Below you find the bulk modulus, elastic constant C44, shear modulus and Fermi velocity for 6 crystals that contain platinum. The numbers are calculated values. We used PBE in Quantum ESPRESSO 7.5.

```
crystal,structure,bulk modulus (GPa),C44 (GPa),shear modulus (GPa),mean Fermi velocity (×10⁵ m/s)
ScPt3,Cu3Au type,199.77,116.1,95,3.82
Ni3Pt,Cu3Au type,203.63,124.3,94,2.57
AgPt3,Cu3Au type,204.89,83.0,63,4.11
AuPt,R-3m,194.70,28.0,46,6.21
AuPt,P4/mmm,189.97,39.6,33,4.82
LiIn2Pt,Heusler,83.31,51.1,30,10.68
```

The Fermi velocity spans a range from 2.57 ×10⁵ m/s for Ni3Pt to 10.68 ×10⁵ m/s for LiIn2Pt. In most cases a higher Fermi velocity goes with a lower shear modulus. Take ScPt3 and Ni3Pt. The Fermi velocity of ScPt3 is higher, 3.82 ×10⁵ m/s against 2.57 ×10⁵ m/s. But its shear modulus is higher, 95 GPa against 94 GPa.